The table lists the volume per atom and density of 12 crystals that contain aluminium, calculated with PBE in the unnamed code. The mean atomic mass column is obtained from the formula, not from the calculations.

```
crystal   structure  mean atomic mass (u)  volume per atom (Å³)  density (g/cm³)
Lu2AlN3      P6/mmm                    70                 14.24              8.1
AlMo3C        P-4m2                    65                 14.37              7.6
Y3AlN4       I4/mmm                    44                 13.50              5.4
TaAl2O4      P4/mmm                    43                 10.77              6.6
Sc4Al          R-3m                    41                 22.36              3.1
Ti3Al2       P6/mmm                    40                 23.72              2.8
ScAl4         Pm-3m                    31                 29.52              1.7
Sc3Al5N8         Cm                    24                 12.00              3.3
Al2O       P4_2/mmc                    23                 18.01              2.1
AlB3P4        I-42m                    23                 13.83              2.8
LiAl5B         R-3m                    22                 15.32              2.4
Al2O3            Cc                    20                 13.00              2.6
```

Of all the entries, Lu2AlN3 has the highest density, at 8.1 g/cm³. The lowest is that of ScAl4, at 1.7 g/cm³. There is a general tendency for the density to increase with the mean atomic mass. ScAl4 and Al2O3 go against this: ScAl4 has the higher mean atomic mass (31 u against 20 u), yet its density is lower (1.7 g/cm³ against 2.6 g/cm³). Why is ScAl4 less dense than Al2O3 when its atoms are heavier? They take up more room, 29.52 Å³ per atom compared with 13.00 Å³.

Bear in mind that PBE usually overestimates volumes slightly, and the densities are correspondingly a little low.